Table of density, mean nearest-neighbour distance and Fermi velocity for crystals of two elements

For each of 10 crystals of two elements, the table gives the density, mean nearest-neighbour distance and Fermi velocity as calculated with r2SCAN in VASP.

```
crystal             density (g/cm³)  mean nearest-neighbour distance (Å)  mean Fermi velocity (×10⁵ m/s)
SrSi2 (P6/mmm)                 3.51                                2.684                           6.653
ScP2 (P6/mmm)                  3.55                                2.534                           8.807
MgCd (Fd-3m)                   5.37                                3.017                          12.224
Mg2Bi (P-6m2)                  5.51                                3.103                           9.172
NbAl (WC type)                 5.80                                2.867                           5.330
MoP2 (P6/mmm)                  6.31                                2.482                           5.945
Ni3Pd (Cu3Au type)             9.97                                2.553                           2.879
TaGe (rock salt)              11.73                                2.618                           6.240
PdPt (P-3m1)                  16.44                                2.737                           3.021
LuPt3 (Cu3Au type)            18.88                                2.870                           4.148
```

On the whole, a higher Fermi velocity goes with a lower density. The tendency does not hold for MgCd and SrSi2. Here the crystal with the higher Fermi velocity, MgCd (12.224 ×10⁵ m/s against 6.653 ×10⁵ m/s), has the higher density (5.37 g/cm³ against 3.51 g/cm³). Another exception is found for TaGe and NbAl. Of the two, TaGe has the higher Fermi velocity, at 6.240 ×10⁵ m/s against 5.330 ×10⁵ m/s, but its density (11.73 g/cm³) is higher than that of NbAl (5.80 g/cm³).